We ran r2SCAN calculations in GPAW 26.7.0 for 6 point defects in crystals that contain magnesium and report their maximum atomic spin moment and gap between filled and empty levels in the following table.

```
crystal    crystal structure                                               defect  max. spin moment of an atom (μB)  gap between filled and empty levels (eV)
MgCr2O4             I4_1/amd                          O vacancy, cell of 27 atoms                              2.85                                       1.9
MgZnO2                    Cm                                             11.1% Cu                              0.68                                       0.6
Mg2SeS                   R3m  Mg vacancy (next to 3 S and 1 Se), cell of 31 atoms                              0.33                                       0.3
Mg4ZnCdO6               P2/m           Mg vacancy (site 2 of 2), cell of 23 atoms                              0.30                                       0.0
Y4MgZnS8               F-43m                                              12.5% P                              0.27                                       0.0
MgSe             zinc blende                                              12.5% I                              0.02                                       0.0
```

The gap between filled and empty levels and the maximum atomic spin moment broadly follow each other in this table: where one is larger, the other is mostly larger.